For 10 films with (100) faces, I calculated the mean nearest-neighbour distance and surface energy with PET-OMat-S in UPET, and the results are in the table below.

```
crystal          crystal structure    film  mean nearest-neighbour distance (Å)  surface energy (J/m²)
BaYAs(100)                  I4/mmm   4.5 Å                                 3.03                    0.1
Hf2Si(100)                  I4/mcm   6.5 Å                                 2.68                    2.4
FePd3(100)                    Pmmn   6.7 Å                                 2.67                    1.4
TaRe(100)                     Cmmm   6.3 Å                                 2.60                    3.3
PdSe2(100)                    Pa-3  12.4 Å                                 2.48                    0.2
Zn5TeSe2S2(100)              I-4m2   6.1 Å                                 2.40                    0.3
CaCo2Si2(100)               I4/mmm   7.7 Å                                 2.39                    1.7
ZrTiO4(100)                  I-4m2   3.9 Å                                 1.91                    0.6
Si3C(100)                     Fmm2   5.1 Å                                 1.86                    1.3
TiCrO4(100)                   Cmmm   6.4 Å                                 1.84                    0.4
```

No clear link shows up between the mean nearest-neighbour distance and the surface energy in this set. Take Zn5TeSe2S2(100) and CaCo2Si2(100). Their mean nearest-neighbour distance is almost equal (2.40 Å against 2.39 Å), while their surface energy differs clearly (0.3 J/m² against 1.7 J/m²).